Calculated density and elastic constant C11 of crystals that contain gallium

The following table collects density and elastic constant C11 for 15 crystals that contain gallium. These are calculated values, obtained with PET-OMat-S using UPET 0.3.1.

```
crystal          structure  density (g/cm³)  C11 (GPa)
Al2Ga2PN3             P3m1              4.2      233.8
GaIn3SbAs3             R3m              5.3       87.8
Sr2GaBiO6            Fm-3m              6.6      222.6
VGaC2               P6_3mc              5.0      244.8
AlGaSbN                R3m              5.3      115.8
Ga5BAs6               P3m1              5.1      121.4
Ga2TeS                R-3m              5.6       66.8
Li3GaIn                R3m              4.0       83.6
AlGa4BN6              P3m1              5.2      200.0
LiGaSi        half-Heusler              3.4      111.6
AlGa4As5               I-4              4.8      105.5
Al2GaSbAs2           I-4m2              4.2      108.1
Ga3In3Sb2As4          P3m1              5.3       80.7
NbGaNi2             P4/mmm              8.7      236.0
AlGaBi2                R3m              6.3       68.3
```

If we compare the elastic constant C11 with the density, no clear pattern appears in this set of crystals. Among the crystals in the table, NbGaNi2 has the highest density (8.7 g/cm³), and LiGaSi has the lowest density (3.4 g/cm³).